Runs with PBE in VASP give the volume per atom and density of 15 crystals that contain tin shown below. Unlike the other values, the mean atomic mass follows directly from the formula.

| crystal | mean atomic mass (u) | volume per atom (Å³) | density (g/cm³) |
|---|---|---|---|
| Sn3Bi2O3 (P-3m1) | 102.76 | 38.9 | 4.39 |
| MgSn2N2 (Cmmm) | 57.95 | 26.6 | 3.62 |
| Sn2F (P6_3/mmc) | 85.47 | 21.8 | 6.51 |
| ZnSnN2 (P-3m1) | 53.03 | 12.1 | 7.30 |
| Sn4Se3 (Pm-3m) | 101.68 | 30.6 | 5.52 |
| MgSnSb2 (P3m1) | 96.63 | 35.9 | 4.47 |
| SnBiO2 (P1) | 89.92 | 19.8 | 7.56 |
| PtSnSe3 (cubic perovskite) | 110.14 | 25.1 | 7.28 |
| Sn4Se3S (P1) | 92.98 | 27.6 | 5.59 |
| SnH (P6_3mc) | 59.86 | 24.1 | 4.13 |
| Ga2SnSe4 (P-3m1) | 82.01 | 27.0 | 5.04 |
| AgSn2SeI3 (P1) | 114.99 | 42.8 | 4.47 |
| CaSn2 (fluorite) | 92.50 | 32.4 | 4.74 |
| Ru2Sn (P6/mmm) | 106.95 | 16.5 | 10.74 |
| CuSn4 (I4/m) | 107.68 | 24.6 | 7.27 |

As a rule, where the density is higher, the volume per atom is smaller. Not every pair follows the rule. The density of Sn4Se3 is higher than that of SnH, 5.52 g/cm³ against 4.13 g/cm³, yet its volume per atom, 30.6 Å³, is larger than that of SnH, 24.1 Å³. Although its atoms take up more room, Sn4Se3 is the denser crystal. The reason is mass: the mean atomic mass of Sn4Se3 is 101.68 u, while that of SnH is 59.86 u. Since density equals mean atomic mass divided by volume per atom, this outweighs the larger volume. Another case: CaSn2 shows a higher density than MgSn2N2 does (4.74 g/cm³ and 3.62 g/cm³), and still its volume per atom, at 32.4 Å³, is larger than the 26.6 Å³ of MgSn2N2. Heavier atoms make CaSn2 the denser of the two. Its mean atomic mass is 92.50 u, compared with 57.95 u for MgSn2N2. This more than makes up for its larger volume per atom, since density is mean atomic mass over volume per atom. Of all entries, MgSn2N2 shows the lowest density, 3.62 g/cm³, and Ru2Sn the highest density, 10.74 g/cm³.